For 6 crystals of space group P4/nmm, the volume per atom and density were calculated with VASP 6.6.1 at the MS-B86bl level and are given in the table. Values of the mean atomic mass follow from the composition and were not obtained from the calculations.

```
crystal,volume per atom (Å³),density (g/cm³),mean atomic mass (u)
AgPt,15.859,15.861,151.48
TiTa,17.549,10.825,114.41
Nb2Pd,16.863,9.592,97.41
ZrTiAg,19.144,7.141,82.32
Ti2Pd,16.361,6.839,67.38
ZrTiCu,17.368,6.458,67.55
```

AgPt has the highest density (15.861 g/cm³) and ZrTiCu the lowest (6.458 g/cm³). A higher mean atomic mass usually goes together with a higher density in this table.

The trend is broken by ZrTiCu and Ti2Pd. With 67.55 u, ZrTiCu has a higher mean atomic mass than Ti2Pd with 67.38 u, but the density of ZrTiCu (6.458 g/cm³) is lower than that of Ti2Pd (6.839 g/cm³). Each atom in ZrTiCu takes up 17.368 Å³, compared with 16.361 Å³ in Ti2Pd. This is why ZrTiCu has the lower density despite its heavier atoms.